Computed ionisation energy, electron affinity, band gap and surface energy relative to the bulk and H2 of selected films that contain silicon

For 9 films that contain silicon, the ionisation energy, electron affinity, band gap and surface energy relative to the bulk and H2 were calculated with r2SCAN, using VASP, and are summarised in the table.

| crystal | crystal structure | film | ionisation energy (eV) | electron affinity (eV) | band gap (eV) | surface energy against bulk and H2 (J/m²) |
|---|---|---|---|---|---|---|
| Si5C(100) | I-4m2 | 3.6 Å, H-capped | 4.5 | 3.3 | 1.18 | -0.2 |
| SiC(11-20) | wurtzite | 7.7 Å, H-capped | 5.3 | 1.9 | 3.46 | 0.0 |
| Si5Sn(11-20) | P3m1 | 4.0 Å, H-capped | 5.2 | 2.9 | 2.31 | 0.1 |
| Si2Sn(100) | I-4m2 | 4.1 Å, H-capped | 5.0 | 3.4 | 1.58 | 0.2 |
| SiGe2(001) | C2/c | 6.5 Å, H-capped | 4.8 | 3.4 | 1.44 | 0.2 |
| SiGe(110) | zinc blende | 9.8 Å, H-capped | 4.6 | 3.3 | 1.31 | 0.2 |
| Si3Sn(100) | P2/m | 17.1 Å, H-capped | 4.5 | 3.9 | 0.54 | 0.2 |
| SiSn(100) | Imm2 | 4.2 Å, H-capped | 5.1 | 3.0 | 2.10 | 0.2 |
| SiGe5(010) | Imm2 | 18.2 Å, H-capped | 4.4 | 3.5 | 0.87 | 0.3 |

- Of the crystals listed, SiC(11-20) has the highest ionisation energy, at 5.3 eV, and SiGe5(010) the lowest, at 4.4 eV.
- The ionisation energy and the band gap tend to rise together, with a higher ionisation energy usually accompanied by a larger band gap.
- One departure from this is found for Si3Sn(100) compared with SiGe5(010). The ionisation energy is higher for Si3Sn(100) (4.5 eV against 4.4 eV), but the band gap is smaller (0.54 eV against 0.87 eV).
- Averaged over the 3 crystals that contain germanium, the ionisation energy is 4.6 eV. For the remaining crystals the average is 4.9 eV.